# Crystals of space group Pnma that contain sulfur, calculated formation energy, minimum direct gap, mean nearest-neighbour distance and density

Listed: 8 crystals of space group Pnma that contain sulfur, with their formation energy, minimum direct gap, mean nearest-neighbour distance and density from PBEsol calculations in GPAW 26.7.0.

```
crystal	formation energy (eV/atom)	minimum direct gap (eV)	mean nearest-neighbour distance (Å)	density (g/cm³)
K2S3	-0.83	1.132	2.50	2.22
Rb2S	-1.03	2.061	3.25	3.32
SrSnS3	-1.18	1.001	2.63	4.53
CuBiS2	-0.33	0.673	2.36	6.57
CdBiS2Cl	-0.69	1.895	2.60	6.04
Na2S	-1.05	2.160	2.77	2.06
CuSbS2	-0.30	0.930	2.32	5.17
TaCuS3	-0.82	0.339	2.27	5.93
```

Na2S has the largest minimum direct gap in the table, 2.160 eV, and TaCuS3 the smallest, 0.339 eV. Minimum direct gap and mean nearest-neighbour distance mostly rise together: a larger minimum direct gap usually means a larger mean nearest-neighbour distance. K2S3 and SrSnS3 go against this. K2S3 has the larger minimum direct gap (1.132 eV against 1.001 eV), yet its mean nearest-neighbour distance is smaller: 2.50 Å against 2.63 Å. Average minimum direct gap of the 3 crystals that contain copper: 0.647 eV. Of the others: 1.650 eV.